Electron affinity and minimum direct gap in films that contain sulfur, calculated values

Below are 10 films that contain sulfur. For each, the table gives electron affinity and minimum direct gap as calculated with PBEsol in GPAW. The crystal structures come from an earlier relaxation with PBE.

```
crystal            crystal structure    film  electron affinity (eV)  minimum direct gap (eV)
CaBe2CS(11-20)                  P3m1   3.4 Å                     1.7                    1.180
Zn3Be3Se2S4(010)                  Cm   5.6 Å                     3.7                    2.623
Be2Cd2TeS3(11-20)               P3m1   7.8 Å                     3.7                    1.682
Cd3SeS2(11-20)                  P3m1   4.3 Å                     3.8                    2.189
Zn2SeS(010)                   Pmc2_1   6.8 Å                     3.9                    1.827
ZnS(10-10)                  wurtzite  16.7 Å                     4.0                    2.045
Zn3Te2S(010)                      Cm  18.9 Å                     4.1                    1.084
Cd2Hg2SeS3(11-20)               P3m1  10.7 Å                     4.4                    1.204
CdSO4(100)                    Pmn2_1   6.6 Å                     4.8                    2.962
AuPS4(100)                       I-4  13.1 Å                     5.0                    0.492
```

For electron affinity, the top value is 5.0 eV, for AuPS4(100). The bottom value is 1.7 eV, for CaBe2CS(11-20). There is no clear link between minimum direct gap and electron affinity here. The mean electron affinity is 3.0 eV over the 3 crystals that contain beryllium. Over the others it is 4.3 eV.